## Volume per atom and elastic constant C11 of crystals of space group I-4m2 that contain phosphorus

This table lists the volume per atom and elastic constant C11 of 11 crystals of space group I-4m2 that contain phosphorus, calculated with PET-OMat-S in UPET.

| crystal | volume per atom (Å³) | C11 (GPa) |
|---|---|---|
| AlIn2Sb2P | 30.88 | 88.18 |
| In5SbP4 | 28.30 | 93.29 |
| In5As2P3 | 27.70 | 99.08 |
| In2BAsP2 | 21.54 | 106.02 |
| AlIn2P3 | 24.37 | 122.29 |
| Al2InAsP2 | 23.45 | 128.92 |
| Al2BAsP2 | 18.35 | 165.73 |
| Ga2BAsP2 | 18.29 | 168.71 |
| InB2AsP2 | 16.56 | 185.95 |
| AlGa2PN2 | 13.93 | 244.15 |
| CeFeIrP2 | 15.52 | 260.84 |

Crystals with a larger volume per atom tend to have a lower elastic constant C11, although the relation is not strict. AlIn2P3 and In2BAsP2 run against the tendency: with a volume per atom of 24.37 Å³ against 21.54 Å³, AlIn2P3 has the larger volume per atom, whereas its elastic constant C11, 122.29 GPa against 106.02 GPa, is higher. Values of the volume per atom lie between 13.93 Å³, for AlGa2PN2, and 30.88 Å³, for AlIn2Sb2P.